Listed below are 9 single layers together with their effective electron mass, mean nearest-neighbour distance, energy above the bulk and ionisation energy, as calculated with r2SCAN+D3(BJ) using the unnamed plane-wave code.

```
crystal	electron mass (mₑ)	mean nearest-neighbour distance (Å)	energy above the bulk (J/m²)	ionisation energy (eV)
GeSnS4	0.32	2.2589	0.3	6.060
SiS2	0.27	2.3028	0.3	6.748
GaTeCl	0.31	2.3251	0.2	6.835
Cu2SO4	0.89	1.5859	0.6	5.424
AlCl3	1.33	2.3235	0.2	8.287
InSbS	0.27	2.6206	0.3	5.563
ZrHf2Te2S4	0.45	2.6167	0.3	5.854
SnS2	0.37	2.5699	0.3	7.109
CaCl2O4	0.87	1.6971	0.3	5.079
```

Of all entries, AlCl3 shows the highest ionisation energy and CaCl2O4 the lowest, with values of 8.287 eV and 5.079 eV. For most pairs of crystals, the one with the higher ionisation energy has the lower energy above the bulk. Cu2SO4 and CaCl2O4 run against this tendency. Cu2SO4 has the higher ionisation energy of the two (5.424 eV and 5.079 eV), while its energy above the bulk is higher (0.6 J/m² and 0.3 J/m²).